Calculated quantities: band gap and in-plane Young's modulus. Set: 6 single layers. Method: LDA. Program: GPAW 26.7.0.

```json
[
  {"crystal": "In2SeS", "band gap (eV)": 1.81, "in-plane Young's modulus (N/m)": 57.19},
  {"crystal": "PtS2", "band gap (eV)": 1.75, "in-plane Young's modulus (N/m)": 83.42},
  {"crystal": "PbSb2Te2Se2", "band gap (eV)": 0.20, "in-plane Young's modulus (N/m)": 75.72},
  {"crystal": "C", "band gap (eV)": 0.00, "in-plane Young's modulus (N/m)": 218.10},
  {"crystal": "GeBi2S4", "band gap (eV)": 0.00, "in-plane Young's modulus (N/m)": 81.43},
  {"crystal": "ReSeS", "band gap (eV)": 0.00, "in-plane Young's modulus (N/m)": 143.51}
]
```

Crystals with a higher in-plane Young's modulus mostly have a smaller band gap. PtS2 and PbSb2Te2Se2 deviate from this tendency. PtS2 has the higher in-plane Young's modulus of the two (83.42 N/m against 75.72 N/m), yet its band gap is larger than that of PbSb2Te2Se2 (1.75 eV against 0.20 eV).